Below are the minimum optical phonon frequency and volume per atom of 6 crystals of space group Cmme. All values come from calculations with PBE in VASP.

<table>
<tr><th>crystal</th><th>min. optical phonon at Γ (cm⁻¹)</th><th>volume per atom (Å³)</th></tr>
<tr><td>NaAuSe</td><td>-88</td><td>33.405</td></tr>
<tr><td>InSn</td><td>15</td><td>27.951</td></tr>
<tr><td>TiW</td><td>52</td><td>16.536</td></tr>
<tr><td>TaW</td><td>90</td><td>17.087</td></tr>
<tr><td>NbW</td><td>97</td><td>16.997</td></tr>
<tr><td>WMo</td><td>102</td><td>15.992</td></tr>
</table>

The minimum optical phonon frequency ranges from -88 cm⁻¹ for NaAuSe to 102 cm⁻¹ for WMo. The volume per atom mostly runs against the minimum optical phonon frequency: crystals with a higher minimum optical phonon frequency generally show a smaller volume per atom. The trend does not hold for TaW and TiW. Although TaW has the higher minimum optical phonon frequency, 90 cm⁻¹ compared with 52 cm⁻¹, its volume per atom of 17.087 Å³ is larger than that of TiW, 16.536 Å³.

PBE usually gives volumes slightly larger than measured, and so densities slightly too low. When the table lists a phonon frequency below zero, that frequency is in fact imaginary, which tells us that the structure is not stable in this form.